Using HISS in the unnamed plane-wave code, we calculated the minimum direct gaps of 9 crystals that contain sulfur, and the results are collected in the table below. The structures used here come from an earlier relaxation with HSE06, a different method from the one used for the values. Unlike the other columns, the mean atomic mass was not calculated but simply read off the chemical formula.

\begin{tabular}{lrrr}
\hline
crystal & structure & minimum direct gap (eV) & mean atomic mass (u) \\
\hline
Pb7Se2S5 & C2/m & 0.988 & 126.3 \\
SnPb6S7 & R-3m & 0.812 & 113.3 \\
Ga2In2Te5S & Cm & 1.016 & 103.9 \\
Bi2SO2 & Pnnm & 2.502 & 96.4 \\
Cd5S4O & I-4m2 & 2.207 & 70.6 \\
Ag3AsS4 & Pmn2\_1 & 2.169 & 65.8 \\
AgGaS2 & P3m1 & 2.488 & 60.4 \\
Sc2TeS2 & Immm & 2.578 & 56.3 \\
MgGeS3 & R-3 & 2.421 & 38.6 \\
\hline
\end{tabular}

The minimum direct gap spans the range from 0.812 eV for SnPb6S7 to 2.578 eV for Sc2TeS2. As a loose trend, the mean atomic mass is lower in those crystals whose minimum direct gap is larger. One pair that breaks the pattern is Bi2SO2 and Ag3AsS4. Although Bi2SO2 has a larger minimum direct gap (2.502 eV, compared with 2.169 eV for Ag3AsS4), its mean atomic mass is higher (96.4 u, compared with 65.8 u). A similar minimum direct gap need not mean a similar mean atomic mass. Bi2SO2 and AgGaS2 are all but level on minimum direct gap, at 2.502 eV and 2.488 eV, but their mean atomic mass comes to 96.4 u and 60.4 u respectively.